Point defects in crystals that contain ruthenium: defect formation energy and density of states near the Fermi level

This table holds calculated defect formation energy and density of states near the Fermi level for 9 point defects in crystals that contain ruthenium. The calculations used PBE and were run in VASP.

```
crystal      crystal structure                                                                                defect  defect formation energy (eV)  DOS within 0.4 eV of the Fermi level (states/eV per atom)
RhRu                      R-3m                                                          Rh vacancy, cell of 31 atoms                          2.51                                                        1.2
PtRu5                    P-6m2  Ru vacancy (site 1 of 3), +1.5% biaxial strain in the (0001) plane, cell of 23 atoms                          2.25                                                        1.1
TiNbRu2                 P4/mmm                                                   Ru-on-Ti antisite, cell of 32 atoms                          2.64                                                        0.9
SrRuO3                    Cmcm                                                      H interstitial, cell of 31 atoms                         -0.18                                                        0.6
Na4PtRuSb4                C2/m                                                          Sb vacancy, cell of 29 atoms                          1.29                                                        0.5
Al5NiPt2Ru2               P4mm                            Al vacancy (next to 6 Al, 4 Pt and 4 Ru), cell of 39 atoms                          2.99                                                        0.5
Al4CuRu                   R-3m                                                   Cu-on-Ru antisite, cell of 24 atoms                          0.49                                                        0.4
Sr2TiRuO6               P4/mmm                                            O vacancy (next to 2 Ti), cell of 29 atoms                          3.52                                                        0.3
TiNbAl2Ru4                R-3m                                                      B interstitial, cell of 33 atoms                          1.06                                                        0.2
```

We find no clear trend of the density of states near the Fermi level with the defect formation energy in this set. The highest defect formation energy is found for the O vacancy in Sr2TiRuO6, with 3.52 eV. The lowest is found for the H interstitial in SrRuO3, with -0.18 eV.

Only neutral defects are considered. The reference for exchanged atoms is the pure elements.